## Table of band gap and mean nearest-neighbour distance for films that contain copper

The band gap and mean nearest-neighbour distance given here for 8 films that contain copper are results of r2SCAN+D4 calculations carried out with the unnamed code.

<table>
<tr><th>crystal</th><th>crystal structure</th><th>film</th><th>band gap (eV)</th><th>mean nearest-neighbour distance (Å)</th></tr>
<tr><td>LaCuO2(10-10)</td><td>R-3m</td><td>7.8 Å</td><td>0.0</td><td>1.8944</td></tr>
<tr><td>In2CuAsSe2(100)</td><td>I-4m2</td><td>8.4 Å</td><td>0.3</td><td>2.4989</td></tr>
<tr><td>Li4CuAgSb2(11-20)</td><td>R3m</td><td>9.2 Å</td><td>0.5</td><td>2.6340</td></tr>
<tr><td>Cu2SiS3(110)</td><td>Cmc2_1</td><td>5.4 Å</td><td>0.9</td><td>2.1411</td></tr>
<tr><td>GaCuO2(10-10)</td><td>R-3m</td><td>4.3 Å</td><td>0.0</td><td>1.8290</td></tr>
<tr><td>Ba2Cu2O3(100)</td><td>C2/m</td><td>6.5 Å</td><td>2.0</td><td>1.9699</td></tr>
<tr><td>Al3Cu2(11-20)</td><td>P-3m1</td><td>4.1 Å</td><td>0.0</td><td>2.4763</td></tr>
<tr><td>CaCu2S2(11-20)</td><td>P-3m1</td><td>7.7 Å</td><td>1.6</td><td>2.3636</td></tr>
</table>

Sorting by the mean nearest-neighbour distance does not bring the band gap into any recognisable order.